Here we summarize LDA calculations in VASP of the minimum direct gap, density and volume per atom for 7 crystals that contain lithium. Unlike the other columns, the mean atomic mass is taken from the formula rather than calculated.

| crystal | structure | minimum direct gap (eV) | mean atomic mass (u) | density (g/cm³) | volume per atom (Å³) |
|---|---|---|---|---|---|
| KLiTa2O6 | Pmm2 | 2.196 | 50.4 | 6.8 | 12.31 |
| NaLi2Sb | Heusler | 1.956 | 39.7 | 3.6 | 18.48 |
| Li7TaO6 | R3 | 4.739 | 23.3 | 4.4 | 8.81 |
| LiCl | I4/mmm | 5.824 | 21.2 | 1.9 | 18.64 |
| LiAlH2CO5 | Imma | 5.204 | 12.8 | 2.4 | 8.70 |
| LiBiF4 | R-3m | 4.200 | 48.7 | 6.3 | 12.75 |
| Li2ZrN2 | P-3m1 | 2.339 | 26.6 | 4.5 | 9.73 |

Crystals with a larger minimum direct gap mostly have a lower mean atomic mass, though the trend is not strict. One exception is KLiTa2O6, with a minimum direct gap of 2.196 eV and a mean atomic mass of 50.4 u, compared with NaLi2Sb, with a minimum direct gap of 1.956 eV and a mean atomic mass of 39.7 u. Its minimum direct gap is larger, but its mean atomic mass is higher. The minimum direct gap spans from 1.956 eV for NaLi2Sb to 5.824 eV for LiCl.